The volume per atom, maximum zone-centre phonon frequency without LO shift, elastic constant C12 and elastic constant C11 of 10 crystals that contain lanthanum were calculated with SevenNet-l3i5 in SevenNet and are tabulated below.

| crystal | volume per atom (Å³) | max. phonon at Γ, no LO shift (cm⁻¹) | C12 (GPa) | C11 (GPa) |
|---|---|---|---|---|
| La2AlFeO6 (Fm-3m) | 11.56 | 683.6 | 54.4 | 200.5 |
| NaLaHf2O6 (P4/mmm) | 13.83 | 759.4 | 71.0 | 317.1 |
| LaVSO2 (P4/mmm) | 14.96 | 433.2 | 207.3 | 230.7 |
| LaTa2AgO7 (P4/mmm) | 15.23 | 837.0 | 7.6 | 251.1 |
| NaLaTa2O7 (P4/mmm) | 15.33 | 876.4 | 1.6 | 240.4 |
| La2HC (R-3m) | 20.03 | 485.6 | 37.3 | 100.5 |
| LaLuSO2 (P3m1) | 21.56 | 677.7 | 64.0 | 114.5 |
| LaCdCuAu (F-43m) | 22.17 | 113.7 | 58.1 | 90.0 |
| La3ZrO (Pm-3m) | 26.27 | 229.7 | 46.4 | 94.1 |
| La3ScO (Pm-3m) | 26.43 | 256.9 | 45.5 | 93.8 |

The highest maximum zone-centre phonon frequency without LO shift, 876.4 cm⁻¹, belongs to NaLaTa2O7, the lowest, 113.7 cm⁻¹, to LaCdCuAu. Maximum zone-centre phonon frequency without LO shift and elastic constant C11 tend to rise together, a higher maximum zone-centre phonon frequency without LO shift mostly going with a higher elastic constant C11. The tendency does not hold for NaLaTa2O7 and NaLaHf2O6: the maximum zone-centre phonon frequency without LO shift of NaLaTa2O7 is higher (876.4 cm⁻¹ against 759.4 cm⁻¹), while its elastic constant C11 is lower (240.4 GPa against 317.1 GPa).